**The density of states near the Fermi level, mean nearest-neighbour distance and Fermi velocity of some crystals that contain chlorine**

Below are 7 crystals that contain chlorine. Their density of states near the Fermi level, mean nearest-neighbour distance and Fermi velocity come from calculations with r2SCAN+D3(BJ) in VASP 6.6.1. The mean atomic mass is not a calculated result. It follows from the formula.

```
crystal,structure,DOS within 0.2 eV of the Fermi level (states/eV per atom),mean atomic mass (u),mean nearest-neighbour distance (Å),mean Fermi velocity (×10⁵ m/s)
Cu2AsCl,P3m1,0.39,59.37,2.352,4.82
ScCl,R-3m,1.62,40.20,2.572,1.11
AuCl,I4/mmm,0.30,116.21,2.637,5.97
LaCl,R-3m,1.62,87.18,2.910,0.97
HgCl,rock salt,0.56,118.02,2.951,6.08
YCl,CsCl type,0.32,62.18,2.972,8.97
HgCl,CsCl type,0.89,118.02,3.102,3.91
```

The Fermi velocity is highest for YCl, at 8.97 ×10⁵ m/s. It is lowest for LaCl, at 0.97 ×10⁵ m/s. There is a trend in the table. Crystals with a higher density of states near the Fermi level tend to have a lower Fermi velocity. An exception is HgCl (rock salt). Its density of states near the Fermi level is higher than that of Cu2AsCl, at 0.56 states/eV per atom against 0.39 states/eV per atom. Its Fermi velocity is higher, though, at 6.08 ×10⁵ m/s against 4.82 ×10⁵ m/s.